Films that contain rhodium: work function and density of states near the Fermi level

The table below lists the work function and density of states near the Fermi level of 12 films that contain rhodium, all calculated with r2SCAN in VASP. Before these calculations, the crystal structures were relaxed with PBE.

```
crystal           crystal structure                     film  work function (eV)  DOS within 0.2 eV of the Fermi level (states/eV per atom)
Rh3IrSi4(010)                     –   9 Å, Ir at the surface               4.773                                                       0.27
RhSi(010)                         –   9 Å, Rh at the surface               4.582                                                       0.28
Al2PtRh(110)                 P4/mmm                    8.8 Å               4.845                                                       0.31
LaRh2As2(100)                P4/nmm                    8.7 Å               3.972                                                       0.44
Al3Rh(110)                   P4/mmm                    4.0 Å               4.502                                                       0.53
RhPb2(101)                   I4/mcm                   11.2 Å               4.028                                                       0.62
LaRhGe3(100)                   I4mm                    4.5 Å               4.306                                                       0.71
RhIrO4(100)                    Cmmm                    9.6 Å               6.504                                                       0.72
Co3Ni2RhIr2(100)                  –  10 Å, Rh at the surface               4.743                                                       0.99
RhRu(11-20)                    R-3m                    4.0 Å               4.380                                                       1.48
AlAgRhRu(110)                 F-43m                    4.4 Å               4.707                                                       1.67
Pd2Rh(0001)               CdI2 type                   20.2 Å               5.062                                                       1.93
```

Of all entries, RhIrO4(100) has the largest work function at 6.504 eV, and LaRh2As2(100) has the smallest work function at 3.972 eV. There is no obvious link between work function and density of states near the Fermi level among these crystals.